Calculations with PET-OMAD-S+D3(BJ) in UPET 0.3.1 supplied the minimum optical phonon frequency, bulk modulus and maximum zone-centre phonon frequency without LO shift for the 12 crystals of space group P3m1 listed here. Unlike the other columns, the mean atomic mass was not calculated but derived from each formula.

```
crystal,min. optical phonon at Γ (cm⁻¹),bulk modulus (GPa),mean atomic mass (u),"max. phonon at Γ, no LO shift (cm⁻¹)"
Si4SnC5,99,199.4,29.1,918
YScAlN3,149,202.4,33.8,690
Mg2ZnCdS4,41,64.8,44.3,385
Mg6TeSe3S2,24,49.6,47.9,378
Zn2BrN,65,58.1,56.2,600
AlGa2As2P,52,75.5,57.9,434
MgZnSe2,42,56.1,61.9,303
MgZnHgS3,34,66.7,64.4,378
Mg2ZnCdSe4,29,55.2,67.8,320
Mg3Te2Se,18,40.7,67.8,311
Mo4TeSe3S4,23,75.0,73.0,436
YAgSe2,70,65.6,88.7,221
```

Crystals with a higher bulk modulus tend, on the whole, to have a higher maximum zone-centre phonon frequency without LO shift as well. One departure from the rule concerns YAgSe2 and Mg6TeSe3S2. Although YAgSe2 has the higher bulk modulus (65.6 GPa, compared with 49.6 GPa), its maximum zone-centre phonon frequency without LO shift of 221 cm⁻¹ is lower than the 378 cm⁻¹ of Mg6TeSe3S2. The bulk modulus ranges from 40.7 GPa for Mg3Te2Se to 202.4 GPa for YScAlN3.